**Overview of the density and volume per atom of crystals that contain tin**

The table below lists the density and volume per atom of 6 crystals that contain tin, which I calculated with CHGNet 0.3.0 in the chgnet package. Unlike the other columns, the mean atomic mass was not calculated but obtained from the formula.

| crystal | structure | density (g/cm³) | mean atomic mass (u) | volume per atom (Å³) |
|---|---|---|---|---|
| GeSn2Te3 | P-3m1 | 6.209 | 115 | 30.9 |
| SrTiNbSnO6 | F-43m | 5.654 | 44 | 13.0 |
| HfMn6Sn6 | P6/mmm | 8.967 | 94 | 17.4 |
| BaAg2SnS4 | I222 | 4.809 | 75 | 25.9 |
| AuPdSn2 | P-3m1 | 10.146 | 135 | 22.1 |
| MgCu2SnS4 | P-3m1 | 3.593 | 50 | 23.0 |

The density ranges from 3.593 g/cm³ for MgCu2SnS4 to 10.146 g/cm³ for AuPdSn2. Looking at the mean atomic masses and densities together, a higher mean atomic mass is mostly accompanied by a higher density.

For GeSn2Te3 and HfMn6Sn6, the trend is reversed: GeSn2Te3 has the higher mean atomic mass of the two (115 u and 94 u), but the density of GeSn2Te3 (6.209 g/cm³) is lower than that of HfMn6Sn6 (8.967 g/cm³). Although the atoms of GeSn2Te3 are heavier on average, it is the less dense of the two because they take up more room: 30.9 Å³ per atom against 17.4 Å³ for HfMn6Sn6.